# Crystals of space group Pn-3m: volume per atom and density

For 10 crystals of space group Pn-3m, the volume per atom and density below were calculated with PBE in VASP 6.6.1. Mean atomic mass comes from the formula, not from the calculations.

| crystal | volume per atom (Å³) | density (g/cm³) | mean atomic mass (u) |
|---|---|---|---|
| Sr2Ni | 43.42 | 2.982 | 77.98 |
| Cu2W | 27.32 | 6.300 | 103.64 |
| Pt2Te | 31.91 | 8.981 | 172.59 |
| Ba2Be | 56.45 | 2.782 | 94.56 |
| MnSb2 | 27.94 | 5.913 | 99.49 |
| Hg2Pb | 50.03 | 6.730 | 202.79 |
| PTe2 | 34.71 | 4.564 | 95.39 |
| Bi3As2 | 34.53 | 7.470 | 155.36 |
| Ca2Hf | 52.69 | 2.717 | 86.22 |
| Si2N | 12.36 | 3.143 | 23.39 |

As a rule, a higher density goes with a higher mean atomic mass in this table. One exception: Si2N has a higher density than Ba2Be (3.143 g/cm³ against 2.782 g/cm³), while its mean atomic mass is lower (23.39 u against 94.56 u).

Ba2Be is less dense than Si2N although its atoms are heavier, because they take up more room: 56.45 Å³ per atom against 12.36 Å³. Density is mean atomic mass divided by volume per atom, so this accounts for the difference. Pt2Te has the highest density in the table (8.981 g/cm³), and Ca2Hf has the lowest (2.717 g/cm³).